**Point defects in crystals that contain germanium compared by distance to the site's neighbours and change in volume per atom**

The table below lists the calculated distance to the site's neighbours and change in volume per atom of 15 point defects in crystals that contain germanium. All values were obtained with LDA in CP2K 2026.2.

| crystal | crystal structure | defect | mean distance to neighbours (Å) | change in volume (%) |
|---|---|---|---|---|
| GeO2 | rutile | 12.5% Se | 1.99 | 3.523 |
| Si3GeO8 | Cmmm | 8.33% Sb | 2.03 | 4.402 |
| Si3Ge | P2/m | B-doped, cell of 32 atoms | 2.06 | -2.808 |
| Ge3Sn | Pmn2_1 | 16.7% B | 2.11 | -12.066 |
| SiGe2Sn | P-4m2 | 25% B | 2.15 | -4.948 |
| Si3Ge3N8 | Pm | S-doped, cell of 28 atoms | 2.17 | 4.515 |
| Si5Ge7 | P3m1 | 20% P | 2.36 | -0.007 |
| Si9Ge | R3m | Ga-doped, cell of 40 atoms | 2.36 | 0.111 |
| Si3Ge2Sn | P3m1 | P-doped, +1% biaxial strain in the (0001) plane, cell of 24 atoms | 2.38 | -1.293 |
| SiGe | P-3m1 | 25% Ga, −1.2% biaxial strain in the (0001) plane | 2.41 | 1.744 |
| Si3Ge5 | P3m1 | 16.7% Ga | 2.43 | 0.973 |
| Ge2Sb2Te5 | P-3m1 | 25% Ti | 2.85 | -3.246 |
| GeSb2Te4 | R3m | In-doped, cell of 28 atoms | 2.92 | 0.755 |
| Ge4Sb2Te7 | R-3m | Cl-doped, cell of 52 atoms | 2.98 | -0.443 |
| GeSnSb2 | I-42d | 25% Bi | 3.11 | 1.488 |

The largest change in volume per atom in the table belongs to S-doped Si3Ge3N8, at 4.515 %, and the smallest to Ge3Sn with 16.7% B, at -12.066 %. In this table, the change in volume per atom and the distance to the site's neighbours show no clear relation to each other. The 4 crystals that contain tin have a mean change in volume per atom of -4.205 %, the others one of 0.865 %.